Crystals that contain tellurium compared by band gaps

Values of band gaps were computed with LDA in Quantum ESPRESSO 7.5 for 9 crystals that contain tellurium. They are listed below. The crystal structures had been relaxed with r2SCAN before these calculations. The column of mean atomic mass is derived from the formula of each crystal rather than calculated.

| crystal | band gap (eV) | mean atomic mass (u) |
|---|---|---|
| Be5CdTe6 (P31m) | 1.893 | 77 |
| ZnTe (R3m) | 1.026 | 96 |
| MgZn2CdTe4 (Pmm2) | 0.978 | 97 |
| Al2CuAgTe4 (I-4) | 0.907 | 92 |
| Pb3TeSe2 (C2/m) | 0.385 | 151 |
| ZnCu2GeTe4 (Ama2) | 0.000 | 97 |
| Cd2TeSe (P3m1) | 0.000 | 108 |
| MgCdTe2 (P-3m1) | 0.000 | 98 |
| PdTe (wurtzite) | 0.000 | 117 |

There is a tendency for the mean atomic mass to be lower in crystals whose band gap is larger. Pb3TeSe2 has a larger band gap than ZnCu2GeTe4 (0.385 eV against 0.000 eV), but its mean atomic mass is higher (151 u against 97 u). Whether all of these crystals can actually be made is not shown by such calculations. Several exist only on paper.